We look at 11 crystals that contain bismuth in this table. The shear modulus and volume per atom were calculated with PBE+D3(BJ), using the unnamed plane-wave code. The mean atomic mass is not a calculated result. It follows from the formula.

| crystal | structure | shear modulus (GPa) | mean atomic mass (u) | volume per atom (Å³) |
|---|---|---|---|---|
| Bi2Te2O | R-3m | 19 | 138 | 26.75 |
| Bi2Sb2Te3S3 | C2/m | 21 | 114 | 28.93 |
| LuBiS2O | P4/nmm | 30 | 93 | 20.67 |
| Bi2Te2S | R-3m | 23 | 141 | 30.64 |
| Bi2S3 | R-3m | 24 | 103 | 25.51 |
| Bi3Te2S | P-3m1 | 22 | 152 | 31.25 |
| Bi2Te2Se | R-3m | 23 | 150 | 31.74 |
| Bi4SeS5 | Pm | 24 | 108 | 25.96 |
| NaBiSe2 | R-3m | 24 | 97 | 26.08 |
| BiSbTe2Se | P2_1/m | 22 | 133 | 30.97 |
| BiSbN2F2 | C2/c | 37 | 66 | 14.94 |

The mean atomic mass and the shear modulus mostly move in opposite directions here. Where the mean atomic mass is higher, the shear modulus is usually lower. Take Bi2Te2Se and Bi2Sb2Te3S3. The mean atomic mass of Bi2Te2Se is higher, 150 u against 114 u. But its shear modulus is higher, 23 GPa against 21 GPa. The same happens with Bi3Te2S and Bi2Te2O. Bi3Te2S has a higher mean atomic mass than Bi2Te2O (152 u vs. 138 u). But the shear modulus of Bi3Te2S is higher: 22 GPa vs. 19 GPa.